The table below lists the ionisation energy and electron affinity of 6 films that contain magnesium, all calculated with PBE0@PBE in GPAW 26.7.0. The crystal structures themselves had been relaxed beforehand with a different method, PBE.

| crystal | crystal structure | film | ionisation energy (eV) | electron affinity (eV) |
|---|---|---|---|---|
| MgF2(001) | rutile | 7.7 Å | 10.083 | 1.235 |
| MgBe3O4(010) | Cm | 4.3 Å | 7.532 | 1.537 |
| CsMgICl2(11-20) | – | 7 Å, I at the surface | 7.071 | 1.921 |
| MgZnSe2(11-20) | P3m1 | 6.2 Å | 7.037 | 2.935 |
| Mg2ZnO3(010) | Immm | 8.5 Å | 6.839 | 2.028 |
| CsMgHCl2(11-20) | – | 7 Å, H at the surface | 6.577 | 0.682 |

Of the crystals in the table, MgF2(001) has the highest ionisation energy (10.083 eV) and CsMgHCl2(11-20) the lowest ionisation energy (6.577 eV). The ionisation energy does not follow the electron affinity in any obvious way in this set.